## Computed outward shift of the neighbours and maximum shift of a host atom for point defects in crystals that contain selenium

The outward shift of the neighbours and maximum shift of a host atom below are computed values. We got them with LDA in GPAW, for 15 point defects in crystals that contain selenium.

| crystal | crystal structure | defect | mean outward shift of neighbours (Å) | max. shift of a host atom (Å) |
|---|---|---|---|---|
| Al2SeS | P-6m2 | Al vacancy (next to 1 Al and 3 S), cell of 31 atoms | −0.626 | 1.242 |
| Cd6Te2SeS3 | P3m1 | Te vacancy (site 1 of 2), cell of 35 atoms | −0.431 | 0.715 |
| HfSeS | – | Hf vacancy (next to 1 S and 5 Se), sheet, cell of 26 atoms | −0.347 | 2.101 |
| Pt3Se5S | – | Pt vacancy (next to 2 S and 4 Se), sheet, cell of 26 atoms | −0.310 | 2.141 |
| CrCuSe2 | R3m | Se vacancy (6-fold site), cell of 27 atoms | −0.303 | 0.696 |
| ZnCdSe2 | P-4m2 | Cd vacancy, cell of 31 atoms | −0.253 | 0.271 |
| Zn3CdSe3S | R3m | S vacancy, cell of 31 atoms | −0.222 | 1.079 |
| As2Se3 | – | As vacancy (6-fold site), sheet, cell of 29 atoms | −0.147 | 0.864 |
| LiAlSe2 | R-3m | Se vacancy, cell of 27 atoms | −0.070 | 0.855 |
| Bi3SbSe6 | – | Se vacancy (site 2 of 6), sheet, cell of 19 atoms | −0.053 | 0.161 |
| Zr2Ge2SeS | P4mm | Se vacancy, cell of 23 atoms | −0.011 | 0.060 |
| Ge2SnTe2Se | P3m1 | Se-on-Ge antisite (next to 6 Te), cell of 24 atoms | 0.049 | 0.186 |
| SrSe | rock salt | Sr vacancy, cell of 31 atoms | 0.072 | 0.072 |
| SiGeSe2S2 | C2 | Ge-on-Si antisite, cell of 30 atoms | 0.089 | 0.096 |
| Cd2Sn2Se3S | R3m | Cd vacancy (next to 3 S and 3 Se), cell of 31 atoms | 0.150 | 0.200 |

Which crystal has the largest maximum shift of a host atom? That's the Pt vacancy in Pt3Se5S, at 2.141 Å. The smallest belongs to the Se vacancy in Zr2Ge2SeS, at 0.060 Å. Put the outward shift of the neighbours next to the maximum shift of a host atom. Mostly, when one goes up, the other goes down. But look at the Cd vacancy in Cd2Sn2Se3S and the Se vacancy in Zr2Ge2SeS. The Cd vacancy in Cd2Sn2Se3S has the larger outward shift of the neighbours, 0.150 Å against −0.011 Å. Yet its maximum shift of a host atom is larger: 0.200 Å against 0.060 Å. Split the table. The 3 crystals that contain germanium have a mean maximum shift of a host atom of 0.114 Å. The others have 0.866 Å.